Calculations with r2SCAN+D3(BJ)-ATM in the unnamed code gave distance to the site's neighbours and maximum gap near the Fermi level for 13 point defects in crystals that contain arsenic, as tabulated below.

```json
[
  {"crystal": "Al5Ga3AsP7", "crystal structure": "R3m", "defect": "Sn-doped, cell of 48 atoms", "mean distance to neighbours (Å)": 2.533, "max. gap near the Fermi level (eV)": 1.550},
  {"crystal": "Ga4AsP3", "crystal structure": "Amm2", "defect": "Ge-doped, cell of 32 atoms", "mean distance to neighbours (Å)": 2.408, "max. gap near the Fermi level (eV)": 1.329},
  {"crystal": "Ga5As4P", "crystal structure": "Cm", "defect": "Si-doped, cell of 50 atoms", "mean distance to neighbours (Å)": 2.368, "max. gap near the Fermi level (eV)": 1.317},
  {"crystal": "Ga3AlAs4", "crystal structure": "P-4m2", "defect": "Si-doped, +1% biaxial strain in the (001) plane, cell of 32 atoms", "mean distance to neighbours (Å)": 2.397, "max. gap near the Fermi level (eV)": 1.007},
  {"crystal": "In6AsP5", "crystal structure": "C222", "defect": "Zn-doped, cell of 24 atoms", "mean distance to neighbours (Å)": 2.407, "max. gap near the Fermi level (eV)": 1.006},
  {"crystal": "Al2Ga2As3P", "crystal structure": "P-4m2", "defect": "N-doped, cell of 32 atoms", "mean distance to neighbours (Å)": 2.009, "max. gap near the Fermi level (eV)": 0.865},
  {"crystal": "Ga6AsP5", "crystal structure": "Cm", "defect": "Zn-doped, cell of 36 atoms", "mean distance to neighbours (Å)": 2.374, "max. gap near the Fermi level (eV)": 0.805},
  {"crystal": "GaAs", "crystal structure": "zinc blende", "defect": "Sb-doped, cell of 32 atoms", "mean distance to neighbours (Å)": 2.745, "max. gap near the Fermi level (eV)": 0.418},
  {"crystal": "As2Te3", "crystal structure": "R-3m", "defect": "P-doped, cell of 35 atoms", "mean distance to neighbours (Å)": 2.827, "max. gap near the Fermi level (eV)": 0.404},
  {"crystal": "GaIn2As3", "crystal structure": "Imm2", "defect": "Ge-doped, cell of 30 atoms", "mean distance to neighbours (Å)": 2.525, "max. gap near the Fermi level (eV)": 0.318},
  {"crystal": "InAs", "crystal structure": "zinc blende", "defect": "Zr-doped, cell of 54 atoms", "mean distance to neighbours (Å)": 2.618, "max. gap near the Fermi level (eV)": 0.311},
  {"crystal": "Sb2AsS2", "crystal structure": "C2/m", "defect": "C-doped, cell of 30 atoms", "mean distance to neighbours (Å)": 2.071, "max. gap near the Fermi level (eV)": 0.291},
  {"crystal": "In6As5P", "crystal structure": "P3m1", "defect": "C-doped, cell of 48 atoms", "mean distance to neighbours (Å)": 2.235, "max. gap near the Fermi level (eV)": 0.239}
]
```

P-doped As2Te3 has the largest distance to the site's neighbours, 2.827 Å, and N-doped Al2Ga2As3P the smallest, 2.009 Å. Knowing distance to the site's neighbours gives no clear indication of maximum gap near the Fermi level for these crystals. The distance to the site's neighbours of Sn-doped Al5Ga3AsP7 is 2.533 Å, close to 2.525 Å for Ge-doped GaIn2As3. Their maximum gap near the Fermi level values, 1.550 eV and 0.318 eV, are clearly apart.